# Calculated formation energy and density of crystals that contain calcium

For 11 crystals that contain calcium, formation energy and density were computed. The method was PBE, and the program was Quantum ESPRESSO. The table shows the results.

```json
[
  {"crystal": "Ca2Pt3O8 (R-3m)", "formation energy (eV/atom)": -1.3834, "density (g/cm³)": 7.465},
  {"crystal": "CaZrRuPbO6 (F-43m)", "formation energy (eV/atom)": -2.0498, "density (g/cm³)": 6.720},
  {"crystal": "CaIn10Cd (P6/mmm)", "formation energy (eV/atom)": 0.0291, "density (g/cm³)": 5.983},
  {"crystal": "Ca2HfSnO6 (P4/mmm)", "formation energy (eV/atom)": -2.6423, "density (g/cm³)": 5.761},
  {"crystal": "CaFeCoP2 (I-4m2)", "formation energy (eV/atom)": -0.8501, "density (g/cm³)": 5.051},
  {"crystal": "Ca2Bi (I4/mmm)", "formation energy (eV/atom)": -0.7763, "density (g/cm³)": 4.777},
  {"crystal": "Ca2VRhO6 (P4/mmm)", "formation energy (eV/atom)": -2.1101, "density (g/cm³)": 4.744},
  {"crystal": "CaZrAl2O6 (R32)", "formation energy (eV/atom)": -3.0310, "density (g/cm³)": 4.603},
  {"crystal": "SrCaO4 (I422)", "formation energy (eV/atom)": -1.7555, "density (g/cm³)": 4.106},
  {"crystal": "CaCO3 (Pnma)", "formation energy (eV/atom)": -2.2928, "density (g/cm³)": 2.585},
  {"crystal": "CaLiTiH6 (F-43m)", "formation energy (eV/atom)": -0.1699, "density (g/cm³)": 1.613}
]
```

The formation energy is highest for CaIn10Cd (0.0291 eV/atom) and lowest for CaZrAl2O6 (-3.0310 eV/atom). The formation energy varies without clear relation to the density.